**Table: mean nearest-neighbour distance, minimum optical phonon frequency and maximum zone-centre phonon frequency without LO shift of crystals that contain tungsten**

The table lists the mean nearest-neighbour distance, minimum optical phonon frequency and maximum zone-centre phonon frequency without LO shift of 14 crystals that contain tungsten, calculated with r2SCAN in the unnamed plane-wave code.

| crystal | structure | mean nearest-neighbour distance (Å) | min. optical phonon at Γ (cm⁻¹) | max. phonon at Γ, no LO shift (cm⁻¹) |
|---|---|---|---|---|
| WMoO6 | P4/mmm | 1.8954 | -426 | 1011 |
| Ru3WO8 | Immm | 1.9227 | -192 | 790 |
| AlWSe4 | Cmmm | 2.4809 | -104 | 354 |
| ZrW3C4 | R-3m | 2.1961 | -73 | 674 |
| WMoGe | P3m1 | 2.6882 | 25 | 236 |
| AlGaW2S8 | Cm | 2.3209 | 84 | 459 |
| TaW7 | Pm-3 | 2.6115 | 99 | 239 |
| TaW3 | P4_2/mmc | 2.6233 | 104 | 249 |
| TaW2C3 | P-6m2 | 2.2022 | 123 | 717 |
| TaW7 | Im-3m | 2.7556 | 139 | 227 |
| RuW2MoC4 | Pmm2 | 2.1730 | 162 | 734 |
| WP2 | Cmc2_1 | 2.2673 | 163 | 545 |
| WMo2C3 | P-6m2 | 2.1944 | 167 | 716 |
| TiWSi2 | P-6m2 | 2.5768 | 168 | 425 |

Of the crystals in the table, TiWSi2 has the highest minimum optical phonon frequency, at 168 cm⁻¹, and WMoO6 has the lowest minimum optical phonon frequency, at -426 cm⁻¹. The mean nearest-neighbour distance and the minimum optical phonon frequency show no clear relation in this table. ZrW3C4 and WMo2C3 have nearly the same mean nearest-neighbour distance (2.1961 Å and 2.1944 Å) but clearly different minimum optical phonon frequency (-73 cm⁻¹ and 167 cm⁻¹).

In the phonon frequency table, a negative value stands for an imaginary frequency, which indicates that the structure is unstable as given.